The table lists the band gaps of 9 crystals that contain rubidium, calculated with rev-vdW-DF2 in VASP 6.6.1. The geometry of each crystal was taken from a previous relaxation with PBE. The mean atomic mass is simply worked out from the formula, not obtained from the calculations.

```
crystal	mean atomic mass (u)	band gap (eV)
CsRbSnBr6 (F-43m)	90.72	1.27
CsRbSnBr4Cl2 (I-4m2)	80.84	1.44
RbK3SeO4 (R3m)	38.41	1.58
RbK3Te4Se (R3m)	88.01	0.92
RbK3SeS4 (R3m)	45.55	1.33
Cs4RbF5 (C2/m)	71.21	5.14
RbKLa2Se4 (C2/m)	89.78	2.25
CsRbSnBr2Cl4 (I-4m2)	70.97	1.91
RbTeSeO6 (Imma)	43.11	0.00
```

The mean atomic mass does not rise or fall with the band gap in any consistent manner here. The band gap ranges from 0.00 eV for RbTeSeO6 to 5.14 eV for Cs4RbF5. Averaged over the 5 crystals that contain selenium, the band gap comes to 1.22 eV, compared with 2.44 eV for the rest.